## Energy above the bulk, mean nearest-neighbour distance and layer spacing of sheets that contain sulfur

Calculated values of energy above the bulk, mean nearest-neighbour distance and layer spacing for 14 sheets that contain sulfur are collected in the table. The calculations used MACE-MPA-0+D3(BJ) in MACE.

```
crystal         form  energy above the bulk (J/m²)  mean nearest-neighbour distance (Å)  layer spacing (Å)
Bi4Se3S3    2 layers                         0.337                                2.816             9.3821
As2S3       2 layers                         0.338                                2.288             4.7668
Sn4SeS7     2 layers                         0.347                                2.588             5.6142
GaInS3      2 layers                         0.348                                2.341             9.4308
Zr2HfTiS8   2 layers                         0.358                                2.438             7.4753
Sn2Se3S     2 layers                         0.380                                2.657             5.9889
Hf3SnSe2S6  2 layers                         0.410                                2.569             5.7332
HfSeS       3 layers                         0.439                                2.577             5.8869
ZrSnS4      4 layers                         0.450                                2.568             5.7345
Sb2SeSI2    2 layers                         0.476                                2.756            10.2308
W3MoSe2S6   2 layers                         0.503                                2.426             6.2831
W2Se3S      2 layers                         0.519                                2.481             6.4756
MoTeS       3 layers                         0.532                                2.508             6.8181
Pt2SnSe3S3  2 layers                         0.573                                2.453             5.5842
```

Looking at the mean nearest-neighbour distance alone, the range runs from 2.288 Å for As2S3 to 2.816 Å for Bi4Se3S3. Across the table, the mean nearest-neighbour distance and the layer spacing vary without a clear connection.